The table below lists density of states near the Fermi level and maximum shift of a host atom for 8 potassium vacancies. All values were calculated with PBEsol in VASP.

| crystal | crystal structure | defect | DOS within 0.4 eV of the Fermi level (states/eV per atom) | max. shift of a host atom (Å) |
|---|---|---|---|---|
| KCu4Se3 | P4/mmm | K vacancy, cell of 31 atoms | 0.52 | 0.021 |
| K2OsBr6 | Fm-3m | K vacancy, cell of 35 atoms | 0.45 | 0.025 |
| KCu4S3 | P4/mmm | K vacancy, cell of 31 atoms | 0.56 | 0.044 |
| KHg2 | Imma | K vacancy, cell of 23 atoms | 0.46 | 0.090 |
| KNi2Se2 | I4/mmm | K vacancy, cell of 24 atoms | 1.08 | 0.097 |
| K2PdH4 | I4/mmm | K vacancy, cell of 34 atoms | 0.17 | 0.119 |
| KMnAs | P4/nmm | K vacancy, cell of 23 atoms | 0.25 | 0.126 |
| K | bcc | K vacancy, cell of 31 atoms | 0.79 | 0.241 |

The K vacancy in KNi2Se2 has the highest density of states near the Fermi level in the table, at 1.08 states/eV per atom. The K vacancy in K2PdH4 has the lowest, at 0.17 states/eV per atom. Sorting by density of states near the Fermi level doesn't bring the maximum shift of a host atom into any clear order.